Comparison of crystals with the wurtzite structure by band gap, density and lattice parameter a

Runs with RPBE+D3 in GPAW 26.7.0 give the band gap, density and lattice parameter a of 10 crystals with the wurtzite structure shown below. The mean atomic mass is not a calculated result. It follows from the formula.

```
crystal  band gap (eV)  density (g/cm³)  a (Å)  mean atomic mass (u)
GaAs               0.4            5.081  4.046                  72.3
GaP                1.4            3.967  3.894                  50.3
CdTe               0.9            5.644  4.640                 120.0
ZnTe               1.4            5.566  4.327                  96.5
AlSb               1.1            4.167  4.365                  74.4
ZnSe               1.5            5.237  4.011                  72.2
InSb               0.0            5.520  4.641                 118.3
AlAs               1.8            3.640  4.026                  51.0
HgTe               0.0            7.535  4.674                 164.1
ZnS                2.4            4.122  3.812                  48.7
```

Across the table, mean atomic masses and lattice parameters a mostly rise together. Not every pair follows the rule. The mean atomic mass of CdTe is higher than that of InSb, 120.0 u against 118.3 u, yet its lattice parameter a, 4.640 Å, is smaller than that of InSb, 4.641 Å. Averaged over the 3 crystals that contain tellurium, the lattice parameter a is 4.547 Å. The others average 4.114 Å. Down one group, the lattice parameter a rises at each step: ZnTe 4.327 Å, CdTe 4.640 Å, HgTe 4.674 Å.

RPBE+D3 usually underestimates band gaps compared with measurement.